### Films with (101) faces and their calculated electron affinity, band gap and ionisation energy

Gathered in the table are 6 films with (101) faces, together with their electron affinity, band gap and ionisation energy as calculated with VASP 6.6.1 using LDA. The crystal structures used here had previously been relaxed with PBEsol.

\begin{tabular}{lrrrrr}
\hline
crystal & crystal structure & film & electron affinity (eV) & band gap (eV) & ionisation energy (eV) \\
\hline
ZrO2(101) & P4\_2/nmc & 11.8 Å & 3.56 & 3.57 & 7.132 \\
TiO2(101) & P4\_2/mnm & 7.4 Å & 4.96 & 1.85 & 6.813 \\
TeO2(101) & P4\_12\_12 & 12.2 Å & 3.83 & 2.54 & 6.375 \\
GaTlTe2(101) & I4/mcm & 10.5 Å & 4.44 & 0.42 & 4.864 \\
Bi2SeO2(101) & I4/mmm & 11.1 Å & 3.57 & 1.27 & 4.837 \\
SrCu2S2(101) & I4/mmm & 10.7 Å & 4.09 & 0.63 & 4.720 \\
\hline
\end{tabular}

GaTlTe2(101) has the smallest band gap in the table, 0.42 eV, whereas that of ZrO2(101), 3.57 eV, is the largest. On the whole, the band gap and the ionisation energy rise together: where the band gap is larger, the ionisation energy is usually higher too. One pair that goes against it is TeO2(101) and TiO2(101). Although TeO2(101) has the larger band gap, 2.54 eV compared with 1.85 eV, its ionisation energy of 6.375 eV is lower than the 6.813 eV of TiO2(101).